The table lists the ionisation energy, electron affinity and band gap of 10 films with (11-20) faces, calculated with HSE06 in VASP. Prior to these calculations, the crystal structures were relaxed with r2SCAN.

| crystal | crystal structure | film | ionisation energy (eV) | electron affinity (eV) | band gap (eV) |
|---|---|---|---|---|---|
| BaAgAs(11-20) | P6_3/mmc | 4.6 Å | 3.7 | 2.382 | 1.33 |
| Sc3AlN4(11-20) | R-3m | 7.8 Å | 3.9 | 2.585 | 1.28 |
| SrAlSnH(11-20) | P3m1 | 6.7 Å | 4.1 | 3.687 | 0.44 |
| ScGaN2(11-20) | P3m1 | 8.4 Å | 5.0 | 2.112 | 2.84 |
| AlIn2P2N(11-20) | P3m1 | 7.7 Å | 5.8 | 4.139 | 1.63 |
| MgHg2Te2S(11-20) | P3m1 | 6.7 Å | 5.9 | 4.012 | 1.84 |
| ZnCd4Te4Se(11-20) | R3m | 4.5 Å | 6.0 | 3.190 | 2.78 |
| CdS(11-20) | wurtzite | 10.3 Å | 6.7 | 3.928 | 2.76 |
| NaSbO3(11-20) | R-3 | 8.0 Å | 8.1 | 4.483 | 3.63 |
| LiSbO3(11-20) | R-3 | 7.8 Å | 8.5 | 4.735 | 3.80 |

In general, the electron affinity is larger where the ionisation energy is higher. Compared with Sc3AlN4(11-20), ScGaN2(11-20) has a higher ionisation energy (5.0 eV against 3.9 eV) and nevertheless a smaller electron affinity (2.112 eV against 2.585 eV). The electron affinity ranges from 2.112 eV for ScGaN2(11-20) to 4.735 eV for LiSbO3(11-20). Grouping the table by whether the crystals contain nitrogen gives a mean electron affinity of 2.945 eV for those 3 crystals and 3.774 eV for the others.